Calculated gap between filled and empty levels and maximum atomic spin moment of point defects in crystals that contain hafnium

The table below lists the gap between filled and empty levels and maximum atomic spin moment of 12 point defects in crystals that contain hafnium, all calculated with LDA in GPAW. The geometries were taken from an earlier relaxation with r2SCAN.

| crystal | crystal structure | defect | gap between filled and empty levels (eV) | max. spin moment of an atom (μB) |
|---|---|---|---|---|
| Zr3HfO8 | Pmm2 | 6.25% N | 0.9 | 0.266 |
| ZrHfGe2O8 | I-4 | F interstitial, cell of 25 atoms | 0.3 | 0.189 |
| HfSnO4 | Pmma | 12.5% N | 0.3 | 0.305 |
| Zr2HfTiO8 | Cmmm | P-doped, cell of 24 atoms | 0.2 | 0.257 |
| HfGeO4 | I4_1/a | Ge vacancy, cell of 23 atoms | 0.1 | 0.441 |
| HfSiC2 | P-4m2 | B-doped, cell of 32 atoms | 0.0 | 0.097 |
| HfO2 | P2_1/c | 12.5% N | 0.0 | 0.240 |
| Hf2SiGeO8 | I-4 | La-doped, cell of 24 atoms | 0.0 | 0.121 |
| Hf2GeSnO8 | Pmmm | Hf vacancy (site 2 of 3), cell of 23 atoms | 0.0 | 0.365 |
| HfSiO4 | I4_1/amd | 25% Na | 0.0 | 0.303 |
| HfSiSn2O8 | Immm | Sn vacancy, cell of 23 atoms | 0.0 | 0.358 |
| Hf2GeSnO6 | – | Nb-doped, sheet, cell of 30 atoms | 0.0 | 0.517 |

The values give no clear sign that the maximum atomic spin moment depends on the gap between filled and empty levels here. At one end of the range stands Nb-doped Hf2GeSnO6, whose maximum atomic spin moment of 0.517 μB is the largest in the table, and at the other end B-doped HfSiC2, with 0.097 μB. The 4 crystals that contain tin have a mean maximum atomic spin moment of 0.386 μB, while the remaining ones average 0.239 μB.